Below are the volume per atom, Fermi velocity and density of states near the Fermi level for 16 crystals of two elements. I computed every value with optB88-vdW in SIESTA.

| crystal | volume per atom (Å³) | mean Fermi velocity (×10⁵ m/s) | DOS within 0.2 eV of the Fermi level (states/eV per atom) |
|---|---|---|---|
| Si3C (P3m1) | 15.3 | 4.5 | 0.176 |
| CdCu (CsCl type) | 16.2 | 14.2 | 0.261 |
| TiSe2 (R-3m) | 23.7 | 3.2 | 0.282 |
| TaSi2 (I4/mmm) | 15.1 | 7.5 | 0.291 |
| AlPt (CsCl type) | 15.1 | 10.4 | 0.327 |
| PdBi2 (I4/mmm) | 25.9 | 8.4 | 0.425 |
| NbC (R3m) | 13.2 | 2.9 | 0.453 |
| MnGa (P4/mmm) | 13.5 | 5.1 | 0.484 |
| TaSe2 (CdI2 type) | 22.8 | 4.6 | 0.591 |
| NbS2 (R-3m) | 20.1 | 4.1 | 0.637 |
| Ti2Pd (I4/mmm) | 16.1 | 4.0 | 0.666 |
| TaAg (P4/nmm) | 18.1 | 4.3 | 0.783 |
| AlRu (CsCl type) | 13.8 | 5.3 | 0.833 |
| TiGe2 (I4/mmm) | 16.9 | 4.1 | 0.942 |
| Ti2Co (antifluorite) | 16.1 | 3.0 | 0.988 |
| PtRh (P4/mmm) | 15.0 | 3.7 | 1.882 |

The volume per atom runs from 13.2 Å³ for NbC up to 25.9 Å³ for PdBi2. There is no clear trend linking the density of states near the Fermi level to the volume per atom across these rows.